# Crystals that contain tellurium: formation energy and mean nearest-neighbour distance

Here we have 7 crystals that contain tellurium, and for each one the table lists the formation energy and mean nearest-neighbour distance, which we calculated with PBE in Quantum ESPRESSO.

```
crystal             formation energy (eV/atom)  mean nearest-neighbour distance (Å)
Zn2TeSe (P-4m2)                        −0.5785                                 2.55
Cd6TeSe2S3 (P31m)                      −0.5818                                 2.62
ZnTe (zinc blende)                     −0.4583                                 2.67
CaAlGaTe4 (I222)                       −0.7124                                 2.77
AgInTe2 (P-4m2)                        −0.2727                                 2.82
MgCd2Te3 (I-4m2)                       −0.5906                                 2.84
CdTe (zinc blende)                     −0.4512                                 2.87
```

Among these crystals, AgInTe2 has the highest formation energy, −0.2727 eV/atom, while CaAlGaTe4 has the lowest, −0.7124 eV/atom. For formation energy and mean nearest-neighbour distance, there's no clear pattern across the table.